Computed values of the mean nearest-neighbour distance, formation energy and density are given for 21 crystals that contain molybdenum. We used r2SCAN+D3(BJ) within VASP. Unlike the other columns, the mean atomic mass comes from the formula.

| crystal | mean atomic mass (u) | mean nearest-neighbour distance (Å) | formation energy (eV/atom) | density (g/cm³) |
|---|---|---|---|---|
| W3MoTe6S2 (Pm) | 123.10 | 2.588 | -0.343 | 8.4 |
| TiMoTe4 (Pmn2_1) | 109.04 | 2.731 | -0.447 | 7.1 |
| ReMoSe4 (P2_1/m) | 99.67 | 2.509 | -0.491 | 8.0 |
| WMoSe4 (C2/m) | 99.28 | 2.526 | -0.685 | 8.0 |
| Re2Mo2Se7S (P3m1) | 95.76 | 2.499 | -0.473 | 8.0 |
| Mo2TeSe3 (P-3m1) | 92.74 | 2.562 | -0.618 | 7.1 |
| VWMo2Se8 (Pm) | 88.20 | 2.514 | -0.624 | 7.2 |
| MoSe2 (P2_1/m) | 84.63 | 2.534 | -0.638 | 6.7 |
| TaMoSe2S2 (P2/m) | 83.16 | 2.465 | -0.983 | 6.9 |
| Mo4Te3SeS4 (Pm) | 81.15 | 2.484 | -0.716 | 6.3 |
| WMo3Se4S4 (Cm) | 76.32 | 2.440 | -0.878 | 6.6 |
| W3MoS8 (P-6m2) | 75.33 | 2.404 | -1.000 | 7.0 |
| TaW2MoS8 (Pmm2) | 75.09 | 2.410 | -1.062 | 6.8 |
| ReMoS4 (Cm) | 68.40 | 2.381 | -0.736 | 6.4 |
| NbW2MoS8 (Pmm2) | 67.75 | 2.412 | -1.064 | 6.2 |
| VMo3Te2S6 (Pm) | 65.53 | 2.436 | -0.787 | 5.5 |
| ReMo3S8 (Pmm2) | 60.88 | 2.390 | -0.894 | 5.7 |
| WMo3S8 (Pmm2) | 60.68 | 2.400 | -1.038 | 5.6 |
| MoSn3S8 (P-6m2) | 59.05 | 2.551 | -0.385 | 4.6 |
| WMo3S12 (P4) | 53.53 | 2.154 | -0.505 | 3.8 |
| ZrHfMo4O16 (C2/m) | 41.34 | 1.789 | -2.595 | 4.8 |

Among these crystals, the mean nearest-neighbour distance is largest for TiMoTe4 (2.731 Å). It is smallest for ZrHfMo4O16 (1.789 Å). In most cases, the crystals with a higher mean atomic mass also have a larger mean nearest-neighbour distance. The trend does not hold for WMo3Se4S4 and MoSn3S8. WMo3Se4S4 has a mean atomic mass of 76.32 u, which is higher than the 59.05 u of MoSn3S8. Its mean nearest-neighbour distance of 2.440 Å is still smaller than the 2.551 Å of MoSn3S8.